Density of states near the Fermi level and work function across films that contain germanium

Ran 6 films that contain germanium in GPAW with r2SCAN. The table lists the resulting density of states near the Fermi level and work function. Structures were relaxed beforehand with a different method, PBE.

```
crystal        crystal structure                     film  DOS within 0.2 eV of the Fermi level (states/eV per atom)  work function (eV)
LaPd2Ge2(100)             I4/mmm                    4.4 Å                                                       0.76               4.079
SrRh2Ge2(101)             I4/mmm                    3.9 Å                                                       0.72               4.555
NiIrGe2(100)              Pmn2_1                    3.6 Å                                                       0.69               4.832
MoSiGe(001)                 Cmcm                   11.6 Å                                                       0.49               4.223
PtGe2(100)                     –  12 Å, Ge at the surface                                                       0.48               4.862
GeAs(100)                   I4mm                    5.6 Å                                                       0.48               4.974
```

Largest value of work function is for GeAs(100) (4.974 eV). Smallest is for LaPd2Ge2(100) (4.079 eV). Trend: larger work function, lower density of states near the Fermi level. It holds for most rows, not all. SrRh2Ge2(101) is an exception with respect to MoSiGe(001). Its work function is larger (4.555 eV against 4.223 eV), but its density of states near the Fermi level is higher (0.72 states/eV per atom against 0.49 states/eV per atom). Close in work function, not in density of states near the Fermi level. NiIrGe2(100): 4.832 eV and 0.69 states/eV per atom. PtGe2(100): 4.862 eV and 0.48 states/eV per atom.